# Calculated values of formation energy, bulk modulus and elastic constant C11 for crystals that contain manganese

The table lists the formation energy, bulk modulus and elastic constant C11 of 13 crystals that contain manganese, calculated with MACE-MPA-0 in MACE.

| crystal | structure | formation energy (eV/atom) | bulk modulus (GPa) | C11 (GPa) |
|---|---|---|---|---|
| MnCrTe2 | R3m | -0.04 | 37.30 | 56 |
| SrMnSi2 | I4/mmm | -0.21 | 63.78 | 93 |
| Mn2AlGaIn2 | P4mm | 0.02 | 64.29 | 103 |
| MnCd2Cu | P4/mmm | 0.15 | 80.79 | 106 |
| La2MnAl8 | P4/mmm | -0.28 | 72.47 | 144 |
| MnNi2Sn | Heusler | -0.19 | 145.68 | 161 |
| Mn3Al5Ag2 | P4/mmm | -0.19 | 111.89 | 201 |
| MnAl2Ag | P4/mmm | -0.18 | 110.85 | 213 |
| Mn2Au3Rh3 | P-4m2 | -0.07 | 160.93 | 215 |
| Mn6ZnAlC2 | P4/mmm | -0.17 | 157.89 | 279 |
| VMnN | I-4m2 | -0.61 | 92.38 | 314 |
| Mn3Ga2Co6Si | I4/mmm | -0.32 | 179.88 | 343 |
| MnMoB2 | I-4m2 | -0.45 | 280.36 | 452 |

Crystals with a higher elastic constant C11 mostly had a higher bulk modulus as well. VMnN and MnNi2Sn went against this tendency. VMnN had the higher elastic constant C11 (314 GPa against 161 GPa), yet its bulk modulus (92.38 GPa) was lower than that of MnNi2Sn (145.68 GPa). Across the table, the bulk modulus ranged from 37.30 GPa for MnCrTe2 to 280.36 GPa for MnMoB2.